Calculated ionisation energy and band gap: films with (11-20) faces

The table below lists the ionisation energy and band gap of 7 films with (11-20) faces, calculated with PBE in VASP.

| crystal | crystal structure | film | ionisation energy (eV) | band gap (eV) |
|---|---|---|---|---|
| MgTe(11-20) | wurtzite | 4.6 Å | 5.974 | 2.950 |
| Ga2In3As4P(11-20) | R3m | 8.4 Å | 4.990 | 0.970 |
| SiGe(11-20) | P-3m1 | 7.9 Å, H-capped | 4.769 | 1.428 |
| Ge(11-20) | P6_3/mmc | 8.0 Å, H-capped | 4.688 | 1.353 |
| GeSn2C(11-20) | R3m | 4.0 Å | 4.500 | 0.497 |
| GaInBiAs(11-20) | R3m | 6.7 Å | 4.472 | 0.246 |
| K4ZnP2(11-20) | R-3m | 14.1 Å | 2.776 | 0.464 |

Of all crystals in the table, MgTe(11-20) has the largest band gap (2.950 eV), and GaInBiAs(11-20) has the smallest band gap (0.246 eV). The band gap and the ionisation energy tend to move together in this table, although not every pair of crystals follows the pattern. Not every pair fits. Take SiGe(11-20) (band gap 1.428 eV, ionisation energy 4.769 eV) and Ga2In3As4P(11-20) (band gap 0.970 eV, ionisation energy 4.990 eV): SiGe(11-20) has the larger band gap, yet its ionisation energy is lower.